Below are the electronic permittivity, formation energy, lattice parameter a and effective electron mass for 6 crystals of space group P-43m that contain selenium. All values are my own calculations, done with r2SCAN in the unnamed plane-wave code.

```
crystal     electronic relative permittivity  formation energy (eV/atom)   a (Å)  electron mass (mₑ)
Be4Se3O                                5.487                      -1.165  4.8338               0.389
ZnBe3Se4                               5.774                      -0.891  5.2942               0.403
TaCu3Se4                               6.580                      -0.599  5.6666               1.061
Mg3ZnSe4                               4.699                      -1.300  5.8781               0.198
CsK3Na4Se4                             3.398                      -1.180  7.4389               0.308
Cs3KNa4Se4                             3.490                      -1.110  7.7207               0.319
```

TaCu3Se4 has the highest electronic permittivity in the table, 6.580, and CsK3Na4Se4 has the lowest electronic permittivity, 3.398. Sorting by effective electron mass roughly sorts by electronic permittivity too, since larger effective electron masses tend to come with higher electronic permittivities. One pair that does not fit is CsK3Na4Se4 (effective electron mass 0.308 mₑ, electronic permittivity 3.398) and Mg3ZnSe4 (effective electron mass 0.198 mₑ, electronic permittivity 4.699). The effective electron mass of CsK3Na4Se4 is larger, and still its electronic permittivity is lower.